# Results for crystals of space group P-3m1: elastic constant C44, birefringence and elastic constant C12

Listed below are the elastic constant C44, birefringence and elastic constant C12 of 13 crystals of space group P-3m1, as calculated with PBEsol using the unnamed plane-wave code.

```
crystal	C44 (GPa)	birefringence, extraordinary less ordinary index	C12 (GPa)
Ba3TiSn2O9	99.87	-0.0095	94.1
Ba3ZrSn2O9	99.03	-0.0035	91.6
Ba3Zr2TiO9	107.26	-0.0034	99.4
Ca2MgO3	85.62	-0.0033	79.0
Ba3Zr2PbO9	90.69	-0.0029	90.5
Ba3SeS2	33.77	-0.0029	24.7
Ba3HfSn2O9	101.20	-0.0019	92.0
Ba2SrF6	28.70	0.0000	47.2
Sr2MgS3	41.47	0.0070	40.1
K3NaSe2O8	14.63	0.0200	21.1
Ba2MgS3	34.33	0.0239	42.7
SrCaO2	36.55	0.0523	73.5
SrCa2As2	32.46	0.1062	32.5
```

The highest birefringence in the table is found for SrCa2As2, at 0.1062, and the lowest for Ba3TiSn2O9, at -0.0095. Where the elastic constant C44 is higher, the birefringence is mostly lower. One deviation from the trend is found when SrCaO2 is compared with Ba2SrF6: with a higher elastic constant C44 (36.55 GPa against 28.70 GPa), SrCaO2 nevertheless has a birefringence that is higher (0.0523 against 0.0000). A further exception is found for Ba3HfSn2O9 and Ca2MgO3: Ba3HfSn2O9 has the higher elastic constant C44 of the two (101.20 GPa against 85.62 GPa), yet its birefringence (-0.0019) is higher than that of Ca2MgO3 (-0.0033). When the crystals are divided according to whether they contain calcium, the mean birefringence is 0.0517 for the 3 that do and 0.0027 for those that do not.